# Crystals that contain tellurium: minimum direct gaps

Here are 6 crystals that contain tellurium. We calculated their minimum direct gaps with optB88-vdW, using CP2K 2026.2. Before these runs, the structures had already been relaxed, using PBE. The mean atomic mass is just the formula, worked out. No calculation needed.

| crystal | minimum direct gap (eV) | mean atomic mass (u) |
|---|---|---|
| KLiTe2H2 (Pm) | 2.19 | 50.5 |
| MgCdTe2 (P3m1) | 0.90 | 98.0 |
| CdPbTe2 (P3m1) | 0.62 | 143.7 |
| Ge2SnTeSe2 (P3m1) | 0.49 | 91.6 |
| GeSn2Te3 (P-3m1) | 0.22 | 115.5 |
| Ge6Te3Se2S (C2) | 0.21 | 84.0 |

The minimum direct gap runs from 0.21 eV for Ge6Te3Se2S up to 2.19 eV for KLiTe2H2. The mean atomic mass doesn't tell you much about the minimum direct gap here. They aren't related in any clear way. There are 3 crystals here that contain germanium. On average their minimum direct gap is 0.31 eV, against 1.24 eV for the remaining ones.

Keep this in mind: some of these crystals exist only on paper. Calculations of this kind do not show which ones can be made.